A table of films with (11-20) faces with their surface energy and minimum direct gap

In this exercise we examine 7 films with (11-20) faces. The table reports their surface energy and minimum direct gap, each calculated with LDA as implemented in the unnamed code.

```
crystal          crystal structure    film  surface energy (J/m²)  minimum direct gap (eV)
MgSnN2(11-20)                  R3m  10.1 Å                  1.592                      0.2
In2SiS(11-20)                  R3m   6.4 Å                  0.569                      0.4
AlGaBiAs(11-20)                R3m   8.4 Å                  0.508                      0.7
GaSb(11-20)               wurtzite  12.8 Å                  0.573                      0.9
CdSnTe2(11-20)                R-3m   4.3 Å                  0.288                      1.2
Ga2BiAs(11-20)                 R3m   4.2 Å                  0.452                      1.3
Hg2AsI(11-20)                  R3m   6.7 Å                  0.187                      1.5
```

A general tendency may be observed here: the larger the minimum direct gap, the lower, as a rule, the surface energy. Consider, as a counterexample, GaSb(11-20) and In2SiS(11-20). The minimum direct gap is 0.9 eV for GaSb(11-20) and 0.4 eV for In2SiS(11-20), whereas the surface energy is 0.573 J/m² and 0.569 J/m², so the surface energy of GaSb(11-20) is higher despite its larger minimum direct gap.